On the effective hole mass and effective electron mass of crystals of three elements

Calculations with LDA in PySCF provide the effective hole mass and effective electron mass of 16 crystals of three elements, which are set out in the table below. The calculations start from crystal structures that had already been relaxed with PBEsol. The column of mean atomic masses stands apart from the rest, as these values follow from the formula rather than from the calculations.

| crystal | structure | mean atomic mass (u) | hole mass (mₑ) | electron mass (mₑ) |
|---|---|---|---|---|
| Cd4Te3Se | P-43m | 113.9 | 0.11 | 0.04 |
| BaLiBi | P6_3/mmc | 117.8 | 0.11 | 0.28 |
| AlIn4P5 | R3m | 64.1 | 0.15 | 0.06 |
| Cd2SeS | R3m | 84.0 | 0.15 | 0.06 |
| Ga3BP4 | P-43m | 43.0 | 0.31 | 0.29 |
| Sr3CaSe4 | Pm-3m | 77.4 | 0.36 | 0.35 |
| ScInN2 | P4/nmm | 46.9 | 0.49 | 0.29 |
| AlGa2N3 | P6_3mc | 34.7 | 0.56 | 0.22 |
| Li3BiSe3 | R3c | 66.7 | 0.70 | 0.62 |
| TaFeSb | half-Heusler | 119.5 | 0.94 | 0.33 |
| TiNiSi | half-Heusler | 44.9 | 1.15 | 0.86 |
| YAlN2 | P-4m2 | 36.0 | 1.16 | 0.36 |
| HfSi5N8 | F-43m | 30.8 | 1.27 | 0.49 |
| HfGeO4 | Cmmm | 52.5 | 1.64 | 0.32 |
| ZrGeO4 | Cmmm | 38.0 | 1.69 | 0.36 |
| LaScO3 | P3m1 | 46.4 | 1.86 | 0.95 |

- Of all the crystals listed, LaScO3 shows the largest effective electron mass (0.95 mₑ), while the smallest effective electron mass belongs to Cd4Te3Se (0.04 mₑ).
- In most cases, a crystal whose effective hole mass is larger than that of another also has the larger effective electron mass of the two, though some pairs depart from this pattern.
- An exception can be seen in HfGeO4 compared with Li3BiSe3, since HfGeO4 has a larger effective hole mass (1.64 mₑ as opposed to 0.70 mₑ) but a smaller effective electron mass (0.32 mₑ as opposed to 0.62 mₑ).
- A close match in effective hole mass does not guarantee a similar effective electron mass: TiNiSi and YAlN2, with 1.15 mₑ and 1.16 mₑ, have an effective electron mass of 0.86 mₑ and 0.36 mₑ respectively.